# Volume per atom, minimum direct gap and formation energy for crystals that contain aluminium

This table collects calculated volume per atom, minimum direct gap and formation energy for 15 crystals that contain aluminium, obtained with PBEsol as implemented in VASP 6.6.1. No calculation is needed for the mean atomic mass, which is determined by the formula.

| crystal | structure | mean atomic mass (u) | volume per atom (Å³) | minimum direct gap (eV) | formation energy (eV/atom) |
|---|---|---|---|---|---|
| Ca3NbAlO7 | I4mm | 29 | 12.1 | 1.0 | −3.0318 |
| ScAl2BiO6 | P-3m1 | 40 | 11.5 | 2.4 | −2.6744 |
| Y2Al3N5 | R-3m | 33 | 10.7 | 1.5 | −1.3535 |
| ScAl2GaSe6 | R3 | 64 | 21.5 | 0.9 | −0.8915 |
| AlInCu2S4 | I-4 | 50 | 19.4 | 0.8 | −0.6706 |
| YAlAs2 | P3m1 | 66 | 27.8 | 1.3 | −0.5782 |
| Al5AsP4 | Cm | 33 | 20.9 | 1.7 | −0.5439 |
| Al3AsP2 | Cm | 36 | 21.2 | 1.9 | −0.5186 |
| Li3AlN2 | I4_1/amd | 13 | 10.3 | 0.5 | −0.5129 |
| Al3Ga2P5 | Cm | 38 | 20.3 | 1.9 | −0.5031 |
| Al4CdAs4S | R3m | 55 | 23.2 | 1.4 | −0.4857 |
| AlIn2N3 | Imm2 | 50 | 13.6 | 0.5 | −0.4822 |
| Al3Ga3As2P4 | Pmm2 | 47 | 21.1 | 1.4 | −0.4407 |
| Al8Sb3AsP4 | R3m | 49 | 23.9 | 0.5 | −0.3089 |
| Al2In5As5P2 | R3m | 76 | 25.8 | 0.2 | −0.2500 |

Crystals with a larger volume per atom mostly have a higher mean atomic mass as well. For Al3AsP2 and AlIn2N3, the tendency is reversed. Although Al3AsP2 has the larger volume per atom (21.2 Å³ against 13.6 Å³), its mean atomic mass of 36 u is lower than that of AlIn2N3, 50 u. Taking only the 3 crystals that contain nitrogen, the mean volume per atom comes to 11.5 Å³. The remaining crystals give 20.7 Å³.